Below you will find 21 films that contain cobalt, together with their density of states near the Fermi level and mean nearest-neighbour distance. These numbers were calculated using VASP and PBEsol.

```
crystal            crystal structure                     film  DOS within 0.2 eV of the Fermi level (states/eV per atom)  mean nearest-neighbour distance (Å)
CoIr(001)                       C2/m                    4.3 Å                                                      1.431                                2.434
Co2PtIr(001)                       –   9 Å, Ir at the surface                                                      1.421                                2.490
TaCo2Mo(110)                    Pmmm                    6.5 Å                                                      1.286                                2.525
CoPt(110)                          –  11 Å, Pt at the surface                                                      1.280                                2.561
Co3Cu(100)                    I4/mmm                    3.5 Å                                                      1.154                                2.345
Fe2Co3(001)                     C2/m                    7.9 Å                                                      1.088                                2.364
FeCoPt(100)                     Imm2                    5.3 Å                                                      1.088                                2.440
NbAlCo2(110)                  P4/mmm                    7.8 Å                                                      1.068                                2.475
FeCo(010)                       Cmmm                   15.9 Å                                                      0.949                                2.395
Co2Cu(11-20)               CdI2 type                    4.9 Å                                                      0.941                                2.349
CoNiS2(10-10)                  P-3m1                   11.6 Å                                                      0.856                                2.228
Co3Se4(001)                     C2/m                   15.8 Å                                                      0.831                                2.299
Al3CoNi2(010)                 P2_1/m                    4.0 Å                                                      0.821                                2.450
Fe3Co(100)                      Pmma                    7.9 Å                                                      0.809                                2.392
CoNiSe4(110)                    P2/m                    8.7 Å                                                      0.802                                2.332
CoNiPt2Si2(11-20)                R3m                    5.7 Å                                                      0.773                                2.286
CoNiB2(100)                   P2_1/m                    7.4 Å                                                      0.700                                1.907
CoTe2(010)                         –   9 Å, Te at the surface                                                      0.669                                2.471
CoP(100)                        Pnma                    7.5 Å                                                      0.644                                2.179
V2Co3Si4(111)                      –    9 Å, V at the surface                                                      0.497                                2.293
CoNiSi4(100)                    Pmmn                    3.8 Å                                                      0.436                                2.282
```

- In most cases, a crystal whose mean nearest-neighbour distance is larger also has a higher density of states near the Fermi level.
- Not every pair follows this. The density of states near the Fermi level of CoTe2(010) (0.669 states/eV per atom) is lower than that of Co3Cu(100) (1.154 states/eV per atom), even though CoTe2(010) has a larger mean nearest-neighbour distance, 2.471 Å against 2.345 Å.
- Al3CoNi2(010) and Fe2Co3(001) form another exception: Al3CoNi2(010) has the larger mean nearest-neighbour distance (2.450 Å against 2.364 Å), yet its density of states near the Fermi level of 0.821 states/eV per atom is lower than that of Fe2Co3(001), which is 1.088 states/eV per atom.
- Two crystals can share nearly the same mean nearest-neighbour distance and still differ in density of states near the Fermi level: NbAlCo2(110) has 2.475 Å and 1.068 states/eV per atom, while CoTe2(010) has 2.471 Å and 0.669 states/eV per atom.